# Exercise: density and mean nearest-neighbour distance for a set of crystals of space group P-43m that contain phosphorus

The density and mean nearest-neighbour distance of 12 crystals of space group P-43m that contain phosphorus appear in the table that follows. They come from calculations with LDA, carried out in SIESTA. We should add that the mean atomic mass comes from the formula of each crystal rather than from the calculations.

\begin{tabular}{lrrr}
\hline
crystal & density (g/cm³) & mean nearest-neighbour distance (Å) & mean atomic mass (u) \\
\hline
Ga4As3P & 5.11 & 2.40 & 67 \\
Ga4P3N & 4.60 & 2.15 & 48 \\
In4As3P & 5.47 & 2.58 & 89 \\
In4PN3 & 6.30 & 2.23 & 67 \\
Ga4PN3 & 5.56 & 2.02 & 44 \\
In4AsP3 & 5.07 & 2.55 & 78 \\
Ga4AsP3 & 4.51 & 2.37 & 56 \\
Al4As3P & 3.44 & 2.40 & 45 \\
Ga4Sb3P & 5.42 & 2.49 & 84 \\
Al4AsP3 & 2.76 & 2.37 & 34 \\
In4Sb3P & 5.64 & 2.67 & 107 \\
In4SbP3 & 5.17 & 2.58 & 84 \\
\hline
\end{tabular}

The largest mean nearest-neighbour distance in the table belongs to In4Sb3P, at 2.67 Å, and the smallest to Ga4PN3, at 2.02 Å. Crystals with a higher mean atomic mass tend, on the whole, to have a larger mean nearest-neighbour distance as well. This does not hold for every pair. Although the mean atomic mass of In4PN3 (67 u) is higher than that of Al4As3P (45 u), the mean nearest-neighbour distance of In4PN3 is smaller: 2.23 Å against 2.40 Å.